**Computed work function and density of states near the Fermi level for films that contain tantalum**

For 6 films that contain tantalum, the work function and density of states near the Fermi level were calculated with PBE using Quantum ESPRESSO 7.5, and the results are collected below.

```
crystal          crystal structure                    film  work function (eV)  DOS within 0.2 eV of the Fermi level (states/eV per atom)
TaNbW(10-10)                     –  8 Å, Nb at the surface                 3.5                                                       0.99
ZrTiTa2Si4(100)                  –  7 Å, Zr at the surface                 3.9                                                       0.63
Ta2Mo3(001)                      –  8 Å, Ta at the surface                 4.0                                                       1.17
TaSi2(110)                  I4/mmm                   9.3 Å                 4.1                                                       0.59
TaWMo2(110)                Heusler                   6.8 Å                 4.7                                                       1.10
TaW(010)                      Cmmm                  11.5 Å                 4.8                                                       0.84
```

TaSi2(110) sits at the bottom of the density of states near the Fermi level range with 0.59 states/eV per atom, and Ta2Mo3(001) at the top with 1.17 states/eV per atom. The values of work function scatter without a clear dependence on density of states near the Fermi level.